Table of density and mean nearest-neighbour distance for crystals that contain magnesium

Using SevenNet 0.13.0 and SevenNet-0, we calculated the density and mean nearest-neighbour distance of 10 crystals that contain magnesium, and the table that follows lists them for each crystal.

| crystal | structure | density (g/cm³) | mean nearest-neighbour distance (Å) |
|---|---|---|---|
| MgNi2Sn | Heusler | 7.4 | 2.665 |
| KMgZn3AsO3 | Amm2 | 3.9 | 2.129 |
| Mg2CdAg | Heusler | 5.6 | 2.957 |
| MgZnO2 | R-3m | 5.1 | 2.137 |
| MgCoTe4 | P2_1/c | 6.6 | 2.647 |
| Mg2ScNbO6 | P4/mmm | 3.7 | 2.091 |
| MgZn3CdO5 | Cm | 5.2 | 2.020 |
| Mg3Cu5O8 | Pm | 4.5 | 1.967 |
| MgCd2C3N6 | C2/m | 4.0 | 1.512 |
| MgCd4HgSe3S3 | Cm | 5.0 | 2.580 |

- As a rule, though not without exceptions, the crystals whose mean nearest-neighbour distance is larger are also those whose density is higher.
- Contrary to this tendency, KMgZn3AsO3 has a larger mean nearest-neighbour distance than MgZn3CdO5 (2.129 Å against 2.020 Å), while its density is lower (3.9 g/cm³ against 5.2 g/cm³).
- A further exception is Mg2ScNbO6. Its mean nearest-neighbour distance of 2.091 Å is larger than that of Mg3Cu5O8, which has 1.967 Å, but its density is lower, at 3.7 g/cm³ compared with 4.5 g/cm³.
- The density ranges from 3.7 g/cm³ for Mg2ScNbO6 up to 7.4 g/cm³ for MgNi2Sn.
- If we split the table into the 5 crystals that contain oxygen and the remaining ones, the mean density is 4.5 g/cm³ for the first group and 5.7 g/cm³ for the second.

Whether all of these crystals can be made is not something these calculations reveal, and some exist only on paper.